A table of densities for crystals of space group P4/mmm

For 9 crystals of space group P4/mmm, the densities were calculated with PBE in VASP 6.6.1, and the results are collected below. The mean atomic mass listed here follows from the formula and is not an outcome of the calculations.

```
crystal     mean atomic mass (u)  density (g/cm³)
NdPbI4                       143             5.89
PtAs                         135            13.41
SiTe4H                        90             5.04
Mo5Si2                        77             8.03
TiRh                          75             8.36
Li2LuSe2Cl                    64             3.77
NaVP                          35             2.57
CuSi3B                        32             4.05
CuH2                          22             3.79
```

The density and the mean atomic mass largely go together: a higher density usually comes with a higher mean atomic mass. Not every pair fits, however. Compared with NdPbI4, TiRh has the higher density, 8.36 g/cm³ against 5.89 g/cm³, and still its mean atomic mass of 75 u is lower than the 143 u of NdPbI4. The lower density of NdPbI4 compared with TiRh comes entirely from the space its atoms occupy. Its atoms are heavier on average, but its volume per atom of 40.37 Å³, against 14.98 Å³ for TiRh, more than offsets this, as density is mass per atom divided by volume per atom.